**Distance to the site's neighbours and change in volume per atom of point defects in crystals that contain indium**

The distance to the site's neighbours and change in volume per atom listed here for 6 point defects in crystals that contain indium are calculated values (PBE, the unnamed code).

```json
[
  {"crystal": "AlGa2In3P6", "crystal structure": "Cm", "defect": "N-doped, cell of 36 atoms", "mean distance to neighbours (Å)": 2.1975, "change in volume (%)": -2.80},
  {"crystal": "InCoCuSb", "crystal structure": "Pmn2_1", "defect": "Mg-doped, cell of 32 atoms", "mean distance to neighbours (Å)": 2.6919, "change in volume (%)": -0.33},
  {"crystal": "Y2Sc2InN5", "crystal structure": "C2/m", "defect": "C-doped, cell of 30 atoms", "mean distance to neighbours (Å)": 2.3912, "change in volume (%)": 0.85},
  {"crystal": "LiInTl2F6", "crystal structure": "Fm-3m", "defect": "Sn-doped, cell of 40 atoms", "mean distance to neighbours (Å)": 2.1789, "change in volume (%)": 0.99},
  {"crystal": "In2SiGeO7", "crystal structure": "Cm", "defect": "Hf-doped, cell of 44 atoms", "mean distance to neighbours (Å)": 2.1087, "change in volume (%)": 1.26},
  {"crystal": "GaInO3", "crystal structure": "C2/m", "defect": "Ge-doped, cell of 30 atoms", "mean distance to neighbours (Å)": 1.8121, "change in volume (%)": 1.47}
]
```

A larger change in volume per atom generally goes with a smaller distance to the site's neighbours here, though not in every case. The tendency fails for Mg-doped InCoCuSb compared with N-doped AlGa2In3P6. Its change in volume per atom is larger (−0.33 % against −2.80 %), but its distance to the site's neighbours is larger (2.6919 Å against 2.1975 Å). Mg-doped InCoCuSb has the largest distance to the site's neighbours in the table (2.6919 Å), and Ge-doped GaInO3 has the smallest distance to the site's neighbours (1.8121 Å).